# Point defects in crystals that contain boron: calculated maximum shift of a host atom, density of states near the Fermi level, outward shift of the neighbours and defect formation energy

The maximum shift of a host atom, density of states near the Fermi level, outward shift of the neighbours and defect formation energy of 20 point defects in crystals that contain boron were calculated with PBEsol, using the unnamed code, and are collected in the table.

| crystal | crystal structure | defect | max. shift of a host atom (Å) | DOS within 0.4 eV of the Fermi level (states/eV per atom) | mean outward shift of neighbours (Å) | defect formation energy (eV) |
|---|---|---|---|---|---|---|
| GaBSb2 | R3m | Sb-on-B antisite, cell of 28 atoms | 0.58 | 0.146 | 0.496 | 0.11 |
| Fe2MoB4 | Immm | B vacancy (5-fold site), cell of 34 atoms | 0.08 | 0.574 | -0.047 | 0.93 |
| ThRu2B2 | Fddd | B vacancy, cell of 29 atoms | 0.33 | 0.421 | -0.184 | 2.31 |
| ThRu3B2 | P6/mmm | Th vacancy, cell of 35 atoms | 0.55 | 0.658 | -0.039 | 3.28 |
| Nb5Ge3B | P6_3/mcm | Ge vacancy, cell of 35 atoms | 0.07 | 0.498 | -0.034 | 3.28 |
| TiNbB2 | Amm2 | Nb vacancy, cell of 27 atoms | 0.10 | 0.473 | 0.032 | 5.33 |
| Fe6Ge2B | P-62m | Ge vacancy, cell of 26 atoms | 0.09 | 0.735 | -0.062 | 2.35 |
| Lu2AlGaB8 | Amm2 | Ga-on-B antisite (site 2 of 5), cell of 24 atoms | 0.26 | 0.145 | 0.211 | 3.88 |
| FeCoB | Fmmm | B vacancy, cell of 35 atoms | 0.04 | 0.866 | -0.014 | 1.57 |
| LaBC | I4mm | C vacancy, cell of 23 atoms | 1.51 | 0.427 | -1.513 | 0.31 |
| MnCoB2 | I-4m2 | Co-on-Mn antisite, cell of 32 atoms | 0.02 | 0.603 | 0.002 | 0.39 |
| InBP2 | P3m1 | B-on-P antisite (3-fold site), cell of 36 atoms | 0.36 | 0.138 | -0.222 | 1.46 |
| MgAl3B8 | Pmmm | Mg-on-Al antisite (site 2 of 2), cell of 48 atoms | 0.03 | 0.091 | 0.026 | -0.42 |
| RuB2 | Pmmn | B-on-Ru antisite, cell of 24 atoms | 0.13 | 0.239 | -0.078 | 4.76 |
| AlB2AsP2 | Cm | B vacancy (next to 4 P), +3% biaxial strain in the (10-10) plane, cell of 23 atoms | 0.20 | 0.281 | 0.002 | 2.07 |
| CrB | Cmcm | Cr-on-B antisite, cell of 24 atoms | 0.14 | 0.670 | 0.099 | 3.58 |
| TiNbB4 | P6/mmm | Nb-on-Ti antisite, cell of 54 atoms | 0.03 | 0.255 | 0.024 | 1.10 |
| Mg3Ni20B6 | Fm-3m | Mg-on-Ni antisite (3-fold site), cell of 29 atoms | 0.27 | 0.655 | 0.136 | 0.97 |
| ThTiB4 | Cmmm | Th vacancy, cell of 23 atoms | 0.16 | 0.359 | 0.010 | 6.16 |
| Nb6BC3 | Amm2 | B-on-C antisite (next to 1 C and 8 Nb), cell of 30 atoms | 0.31 | 0.390 | -0.008 | -1.18 |

Within the present data, the outward shift of the neighbours gives no clear indication of the maximum shift of a host atom. The Sb-on-B antisite in GaBSb2 has the largest outward shift of the neighbours in the table (0.496 Å), and the C vacancy in LaBC the smallest outward shift of the neighbours (-1.513 Å). All defects are taken as neutral. Their energies are given for atoms exchanged with the pure elements.